### Maximum shift of a host atom, defect formation energy and outward shift of the neighbours for a set of point defects in crystals that contain aluminium

Listed below are 9 point defects in crystals that contain aluminium with their maximum shift of a host atom, defect formation energy and outward shift of the neighbours. These are calculated values, obtained with PBEsol in VASP 6.6.1.

| crystal | crystal structure | defect | max. shift of a host atom (Å) | defect formation energy (eV) | mean outward shift of neighbours (Å) |
|---|---|---|---|---|---|
| Al2GaAs3 | P3m1 | As vacancy (next to 3 Al and 1 Ga), cell of 23 atoms | 0.64 | 3.6 | -0.21 |
| Al7Cu | Pmmm | Al vacancy (site 1 of 4), cell of 31 atoms | 0.56 | 0.6 | -0.07 |
| Al8BC5 | R-3m | C vacancy (site 3 of 3), cell of 41 atoms | 0.13 | 1.8 | 0.13 |
| AlGaPt10P2 | Pmmm | P vacancy, cell of 27 atoms | 0.08 | 3.4 | -0.04 |
| AlCoNi | P3m1 | Al vacancy, cell of 26 atoms | 0.07 | 1.4 | -0.03 |
| Al | hcp | Al vacancy, cell of 47 atoms | 0.05 | 0.6 | -0.04 |
| AlGa2N3 | I-4m2 | Ga-on-Al antisite, cell of 30 atoms | 0.05 | 1.8 | 0.05 |
| Al6Ag | C2/m | Ag-on-Al antisite (next to 2 Ag and 10 Al), cell of 28 atoms | 0.04 | -0.1 | 0.00 |
| AlCoNiRu | F-43m | Al-on-Ni antisite, cell of 32 atoms | 0.03 | -1.9 | 0.02 |

At 3.6 eV, the defect formation energy of the As vacancy in Al2GaAs3 is the highest in the table. That of the Al-on-Ni antisite in AlCoNiRu, at -1.9 eV, is the lowest. Crystals with a larger maximum shift of a host atom tend, on the whole, to have a higher defect formation energy as well. This does not hold for the Al vacancy in Al7Cu and the Ga-on-Al antisite in AlGa2N3. The maximum shift of a host atom of the Al vacancy in Al7Cu is larger, at 0.56 Å against 0.05 Å, but its defect formation energy is lower, at 0.6 eV against 1.8 eV. I have treated the defects as neutral, and the energies are stated relative to the pure elements, with which atoms are exchanged.